Each of the 10 crystals that contain arsenic in the table was calculated with PET-MAD-S 1.6 using UPET, and the columns give their Young's modulus, mean nearest-neighbour distance, formation energy and maximum zone-centre phonon frequency without LO shift.

| crystal | structure | Young's modulus (GPa) | mean nearest-neighbour distance (Å) | formation energy (eV/atom) | max. phonon at Γ, no LO shift (cm⁻¹) |
|---|---|---|---|---|---|
| In8AsN7 | Cm | 122.15 | 2.1860 | -0.060 | 578 |
| Al3AsP2 | Imm2 | 112.52 | 2.3850 | -0.693 | 430 |
| Mg3GaAs | Pm-3m | 39.87 | 2.7013 | 0.041 | 417 |
| Ga3In3AsP5 | P3m1 | 93.67 | 2.4364 | -0.400 | 376 |
| Ba2Li2AsP | Pmm2 | 58.42 | 2.8422 | -1.110 | 362 |
| NaHgAsS3 | Cc | 32.65 | 2.3863 | -0.550 | 362 |
| GaIn2As2P | P3m1 | 78.54 | 2.5131 | -0.372 | 347 |
| V3WAs4 | P-3m1 | 254.69 | 2.4944 | -0.378 | 345 |
| GaAs | wurtzite | 99.80 | 2.4554 | -0.432 | 260 |
| Zn6Bi3As | R-3m | 18.76 | 2.6191 | 0.157 | 180 |

Of the crystals listed, Zn6Bi3As has the highest formation energy, 0.157 eV/atom, and Ba2Li2AsP the lowest, -1.110 eV/atom. The formation energy does not follow the mean nearest-neighbour distance in any recognisable way here. The 4 crystals that contain phosphorus have a mean formation energy of -0.644 eV/atom, compared with -0.204 eV/atom for the rest.